The table lists density and volume per atom for 14 crystals that contain magnesium. All values were calculated with PET-MAD-S 1.6 in UPET.

\begin{tabular}{lrrr}
\hline
crystal & structure & density (g/cm³) & volume per atom (Å³) \\
\hline
MgHfZn4 & Pmma & 8.0 & 16.1 \\
Sr2MgWO6 & P4/mcc & 6.4 & 12.5 \\
MgIn2As & Cm & 5.5 & 24.9 \\
MgIn & P4/mmm & 5.2 & 22.4 \\
Mg2GeSnN4 & Pc & 4.8 & 12.9 \\
MgTe2 & R-3m & 4.8 & 32.4 \\
MgZn3Se4 & P-43m & 4.7 & 23.6 \\
Mg2SiSnN4 & I-4 & 4.3 & 12.2 \\
MgCu3SeS3 & Pm & 4.2 & 19.3 \\
Li6MgI8 & Fm-3m & 4.2 & 28.7 \\
Mg10TlCd & C2 & 3.5 & 22.4 \\
Mg3GaC & Pm-3m & 3.1 & 16.7 \\
Mg3Se2S & Cmc2\_1 & 2.9 & 25.1 \\
MgH2 & Pa-3 & 1.6 & 9.1 \\
\hline
\end{tabular}

For the volume per atom, MgH2 marks the low end of the table and MgTe2 the high end. No clear pattern links the density to the volume per atom in this set. The density follows from mean atomic mass over volume per atom. For mass in u and volume in Å³, the factor 1.6605 converts the result to g/cm³.